### Calculated density, elastic constant C12 and transverse speed of sound for crystals of space group P-4m2 that contain phosphorus

Below, the table shows the density, elastic constant C12 and transverse speed of sound of 11 crystals of space group P-4m2 that contain phosphorus, as we calculate them with PBE in VASP 6.6.1.

| crystal | density (g/cm³) | C12 (GPa) | transverse speed of sound (km/s) |
|---|---|---|---|
| GaAlP2 | 3.2 | 28.25 | 3.9 |
| Al2SbP | 3.4 | 24.58 | 3.3 |
| AlGa3P4 | 3.6 | 26.14 | 3.7 |
| Al2AsP | 3.0 | 28.80 | 3.8 |
| Na2LiInP2 | 3.0 | 7.50 | 2.7 |
| In2AsP | 5.0 | 22.84 | 2.4 |
| InAuP2 | 6.7 | 47.24 | 1.8 |
| Al3GaSb2P2 | 3.8 | 25.33 | 3.1 |
| AlGaIn2P4 | 4.0 | 27.09 | 3.1 |
| Ga2SbP | 4.8 | 19.64 | 2.7 |
| Al4AsP3 | 2.7 | 30.68 | 4.1 |

Most crystals follow one pattern here: the higher the density, the lower the transverse speed of sound. The trend breaks for AlGa3P4 and Na2LiInP2. Although the density of AlGa3P4 is higher (3.6 g/cm³, compared with 3.0 g/cm³ for Na2LiInP2), the transverse speed of sound of AlGa3P4 is higher (3.7 km/s, compared with 2.7 km/s).

The mean transverse speed of sound is 3.6 km/s for the 7 crystals that contain aluminium, compared with 2.4 km/s for the rest of the table. The highest transverse speed of sound we find is that of Al4AsP3, 4.1 km/s, and the lowest transverse speed of sound is that of InAuP2, 1.8 km/s.